# Table: minimum direct gaps of crystals that contain carbon

Listed below are the minimum direct gaps of 14 crystals that contain carbon, as calculated with PBE0 in VASP 6.6.1. The crystal structures had been relaxed with PBEsol before these calculations. Keep in mind that the mean atomic mass comes from the chemical formula, not from the calculations.

| crystal | minimum direct gap (eV) | mean atomic mass (u) |
|---|---|---|
| LiC (Immm) | 5.31 | 9 |
| NaCNO (R3m) | 6.83 | 16 |
| HfSiC2 (R3m) | 2.77 | 58 |
| SiC (P3m1) | 4.67 | 20 |
| NaSeCN (R3m) | 5.18 | 32 |
| GeSiC2 (R3m) | 4.39 | 31 |
| TiSiC2 (P3m1) | 2.21 | 25 |
| ScZnAlC2 (P-4m2) | 2.18 | 32 |
| SnC (wurtzite) | 2.57 | 65 |
| GeC (wurtzite) | 4.64 | 42 |
| SiC (zinc blende) | 6.47 | 20 |
| TiSi2C3 (P3m1) | 2.77 | 23 |
| Li2CN2 (I4/mmm) | 5.66 | 11 |
| SnC (P3m1) | 2.43 | 65 |

- The minimum direct gap is largest for NaCNO (6.83 eV) and smallest for ScZnAlC2 (2.18 eV).
- In most cases, the crystal with the higher mean atomic mass has the smaller minimum direct gap.
- GeC and TiSiC2 go against this tendency. With a mean atomic mass of 42 u, GeC is above TiSiC2 (25 u), while the minimum direct gap of GeC, 4.64 eV, is larger than that of TiSiC2, 2.21 eV.